### Calculated ionisation energy, maximum atomic spin moment and electron affinity of films that contain oxygen

The table below lists ionisation energy, maximum atomic spin moment and electron affinity for 11 films that contain oxygen. All values were calculated at the r2SCAN level with VASP. All calculations used geometries relaxed beforehand with PBEsol.

```json
[
  {"crystal": "MnWO4(001)", "crystal structure": "P2/c", "film": "5.0 Å", "ionisation energy (eV)": 6.22, "max. spin moment of an atom (μB)": 4.430, "electron affinity (eV)": 3.71},
  {"crystal": "CrO2(001)", "crystal structure": "–", "film": "7 Å, O at the surface", "ionisation energy (eV)": 6.41, "max. spin moment of an atom (μB)": 2.773, "electron affinity (eV)": 6.30},
  {"crystal": "NiWO4(001)", "crystal structure": "P2/c", "film": "7.4 Å", "ionisation energy (eV)": 6.86, "max. spin moment of an atom (μB)": 1.659, "electron affinity (eV)": 5.40},
  {"crystal": "NbVO4(010)", "crystal structure": "Pmma", "film": "3.9 Å", "ionisation energy (eV)": 4.48, "max. spin moment of an atom (μB)": 1.379, "electron affinity (eV)": 4.33},
  {"crystal": "TiVO4(100)", "crystal structure": "Cmmm", "film": "6.4 Å", "ionisation energy (eV)": 6.16, "max. spin moment of an atom (μB)": 1.024, "electron affinity (eV)": 5.59},
  {"crystal": "VO2(001)", "crystal structure": "rutile", "film": "4.2 Å", "ionisation energy (eV)": 5.11, "max. spin moment of an atom (μB)": 0.881, "electron affinity (eV)": 4.97},
  {"crystal": "Ba2CuP2O8(001)", "crystal structure": "–", "film": "13 Å, O at the surface", "ionisation energy (eV)": 5.58, "max. spin moment of an atom (μB)": 0.666, "electron affinity (eV)": 4.22},
  {"crystal": "Ba2CuP2S2O6(001)", "crystal structure": "–", "film": "13 Å, S at the surface", "ionisation energy (eV)": 6.68, "max. spin moment of an atom (μB)": 0.620, "electron affinity (eV)": 6.43},
  {"crystal": "Ba2CuP2Se2O6(001)", "crystal structure": "–", "film": "13 Å, Se at the surface", "ionisation energy (eV)": 6.13, "max. spin moment of an atom (μB)": 0.495, "electron affinity (eV)": 6.11},
  {"crystal": "Ti3O5(001)", "crystal structure": "Cmcm", "film": "5.0 Å", "ionisation energy (eV)": 4.88, "max. spin moment of an atom (μB)": 0.010, "electron affinity (eV)": 3.68},
  {"crystal": "MoSnO4(110)", "crystal structure": "I4_1md", "film": "4.7 Å", "ionisation energy (eV)": 6.88, "max. spin moment of an atom (μB)": 0.000, "electron affinity (eV)": 3.85}
]
```

Within this set, the maximum atomic spin moment does not follow the electron affinity in any evident way. MnWO4(001) (electron affinity 3.71 eV) and Ti3O5(001) (electron affinity 3.68 eV) are nearly matched in electron affinity. Their maximum atomic spin moments, 4.430 μB and 0.010 μB, are not.